The table below lists the net spin moment per atom, volume per atom and density of 8 crystals of space group P3m1, as calculated with PBEsol in VASP.

| crystal | net moment per atom (μB) | volume per atom (Å³) | density (g/cm³) |
|---|---|---|---|
| Mn2CdHgS4 | 1.249 | 23.13 | 4.9 |
| Fe3Co5 | 1.097 | 10.24 | 9.4 |
| LaNdO3 | 0.600 | 15.30 | 7.2 |
| AlCo3Cu4 | 0.595 | 11.40 | 8.3 |
| Co6Cu5Ru3 | 0.542 | 11.51 | 10.0 |
| CoNi2Cu2Rh | 0.526 | 11.39 | 9.9 |
| TiTa2Co8Mo | 0.289 | 11.92 | 11.3 |
| Ni2AgIr3 | 0.251 | 13.48 | 16.5 |

As a rule, though not without exceptions, the density is lower for those crystals whose net spin moment per atom is larger. An exception to this is found in Fe3Co5 and LaNdO3. The net spin moment per atom of Fe3Co5 is larger (1.097 μB against 0.600 μB), yet its density is higher, at 9.4 g/cm³ compared with 7.2 g/cm³. Of the crystals listed, Ni2AgIr3 has the highest density (16.5 g/cm³), while Mn2CdHgS4 has the lowest density (4.9 g/cm³).

Whether all of these crystals can actually be made is not shown by calculations of this kind, and some exist only on paper.